For 7 crystals of space group R3m I calculated minimum direct gaps with PBEsol. The runs were done in GPAW 26.7.0, and the results are in the table. Mean atomic mass comes from the formula alone, not from the calculations.

\begin{tabular}{lrr}
\hline
crystal & mean atomic mass (u) & minimum direct gap (eV) \\
\hline
InAlN2 & 42.45 & 0.81 \\
MgZr2PbO6 & 50.99 & 2.76 \\
CaZr2PbO6 & 52.57 & 3.87 \\
Si2Ge3 & 54.81 & 0.54 \\
SrZr2PbO6 & 57.33 & 3.70 \\
InAgS2 & 71.70 & 0.59 \\
HgPbSeS & 129.71 & 0.85 \\
\hline
\end{tabular}

Sorted by minimum direct gap, the mean atomic mass values are scattered without a clear pattern. For MgZr2PbO6 2.76 eV, CaZr2PbO6 3.87 eV, SrZr2PbO6 3.70 eV, where one element moves down its group, minimum direct gap changes direction along the way. 3 of the crystals contain oxygen. Their mean minimum direct gap is 3.44 eV, compared with 0.70 eV for the rest. Of all entries, CaZr2PbO6 has the largest minimum direct gap, at 3.87 eV. Si2Ge3 has the smallest, at 0.54 eV.